**Point defects in crystals that contain silicon and their calculated defect formation energy and outward shift of the neighbours**

This entry collects the defect formation energy and outward shift of the neighbours of 17 point defects in crystals that contain silicon. The values are results of PET-MAD-S 1.6 calculations performed with UPET.

| crystal | crystal structure | defect | defect formation energy (eV) | mean outward shift of neighbours (Å) |
|---|---|---|---|---|
| Si7Ge | P-43m | Si vacancy (next to 4 Si), cell of 31 atoms | 3.8 | -0.298 |
| Si2Ge3C | Imm2 | Ge vacancy (next to 4 Si), cell of 29 atoms | 1.7 | -0.347 |
| Si3Ge7 | R3m | Ge vacancy (site 3 of 7), cell of 29 atoms | 3.7 | -0.275 |
| WSi2 | I4/mmm | W-on-Si antisite, −0.5% biaxial strain in the (001) plane, cell of 27 atoms | 2.6 | 0.031 |
| TiNbW2Si4 | Pmm2 | W vacancy (next to 6 Si, 4 Ti and 2 W), cell of 31 atoms | 1.5 | -0.038 |
| W4Si7Ge | Amm2 | Ge-on-W antisite (next to 10 Si), cell of 24 atoms | 5.3 | 0.056 |
| Hf2PtIrSi2 | Pmc2_1 | Si vacancy (site 2 of 2), cell of 23 atoms | 2.6 | -0.078 |
| Si3Ge3N8 | R-3m | N vacancy (next to 3 Ge and 1 Si), cell of 27 atoms | 3.5 | -0.024 |
| Si5Ge2C | Pm | Si vacancy (site 3 of 5), cell of 31 atoms | 2.0 | 0.233 |
| Si4GeSn3 | P-43m | Si vacancy, cell of 31 atoms | 1.7 | -0.325 |
| SnGeSiC | P6_3mc | C vacancy, cell of 31 atoms | 0.4 | -0.484 |
| Cd3Os4Si3 | C2/m | Si vacancy (next to 2 Cd, 5 Os and 5 Si), cell of 29 atoms | 3.0 | -0.058 |
| Mg2Pd3Si | R-3m | Pd-on-Si antisite, cell of 24 atoms | 1.3 | 0.158 |
| SrSi2 | P4_332 | Si vacancy, cell of 23 atoms | 0.6 | -0.021 |
| Si6SnC | R3m | Sn vacancy, cell of 31 atoms | 1.8 | -0.288 |
| Si2Ge | P-3m1 | Ge vacancy, +1% biaxial strain in the (0001) plane, cell of 23 atoms | 3.8 | -0.159 |
| MoSiGe | I4mm | Mo-on-Si antisite, cell of 27 atoms | 2.4 | 0.026 |

The values of defect formation energy lie between 0.4 eV, found for the C vacancy in SnGeSiC, and 5.3 eV, found for the Ge-on-W antisite in W4Si7Ge. Within this set of crystals, the defect formation energy shows no evident dependence on the outward shift of the neighbours. Averaged over the 3 crystals that contain tin, the defect formation energy amounts to 1.3 eV. For the others, the average is 2.7 eV.